Indium vacancies: outward shift of the neighbours, defect formation energy and maximum shift of a host atom

Calculated values of outward shift of the neighbours, defect formation energy and maximum shift of a host atom are reported here for 6 indium vacancies. All calculations used PBE+D3(BJ) as implemented in GPAW 26.7.0.

| crystal | crystal structure | defect | mean outward shift of neighbours (Å) | defect formation energy (eV) | max. shift of a host atom (Å) |
|---|---|---|---|---|---|
| GaInSe2 | R3m | In vacancy, cell of 27 atoms | -0.09 | 2.98 | 0.6 |
| GaIn3Se3S | P3m1 | In vacancy (site 1 of 3), cell of 31 atoms | -0.77 | 2.48 | 1.3 |
| GaInS2 | P6_3mc | In vacancy, +1.5% biaxial strain in the (0001) plane, cell of 31 atoms | 0.06 | 3.30 | 1.2 |
| In4Se3S | P3m1 | In vacancy (site 2 of 4), cell of 31 atoms | -0.76 | 2.46 | 1.3 |
| GaIn3Te2Se2 | P3m1 | In vacancy (site 3 of 3), cell of 31 atoms | -0.76 | 1.87 | 1.3 |
| Ga3InSe4 | P3m1 | In vacancy, cell of 31 atoms | 0.07 | 2.98 | 1.2 |

The outward shift of the neighbours ranges from -0.77 Å for the In vacancy in GaIn3Se3S to 0.07 Å for the In vacancy in Ga3InSe4. Maximum shift of a host atom and outward shift of the neighbours tend to move in opposite directions here. Crystals with a larger maximum shift of a host atom mostly show a smaller outward shift of the neighbours. Compared with the In vacancy in GaInSe2, the In vacancy in Ga3InSe4 has a larger maximum shift of a host atom (1.2 Å against 0.6 Å) but a larger outward shift of the neighbours (0.07 Å against -0.09 Å), contrary to the tendency.